The table lists the minimum optical phonon frequency, density and mean nearest-neighbour distance of 6 crystals of space group P4/mmm. All values were calculated with HSE06 in the unnamed code.

| crystal | min. optical phonon at Γ (cm⁻¹) | density (g/cm³) | mean nearest-neighbour distance (Å) |
|---|---|---|---|
| V5Mo3 | -89 | 8.2 | 2.6106 |
| Ta5Mo3 | -27 | 14.6 | 2.7540 |
| Nb5Mo3 | 45 | 9.3 | 2.7554 |
| ZrNbN2 | 138 | 7.9 | 2.2349 |
| Ti2GaMo | 162 | 6.9 | 2.7161 |
| Ti2AlW | 188 | 7.9 | 2.7307 |

As a rule, a higher density goes with a lower minimum optical phonon frequency in this table. Not every pair follows the trend. For Ta5Mo3, the density is 14.6 g/cm³ and the minimum optical phonon frequency is -27 cm⁻¹. For V5Mo3, they are 8.2 g/cm³ and -89 cm⁻¹. So Ta5Mo3 has the higher density but the higher minimum optical phonon frequency. The series V5Mo3 -89 cm⁻¹, Nb5Mo3 45 cm⁻¹, Ta5Mo3 -27 cm⁻¹ replaces one element by the next one down the group. The minimum optical phonon frequency shows no steady trend. Check the phonon table for negative frequencies. Each one stands for an imaginary frequency. Their presence means that this form of the structure is not stable.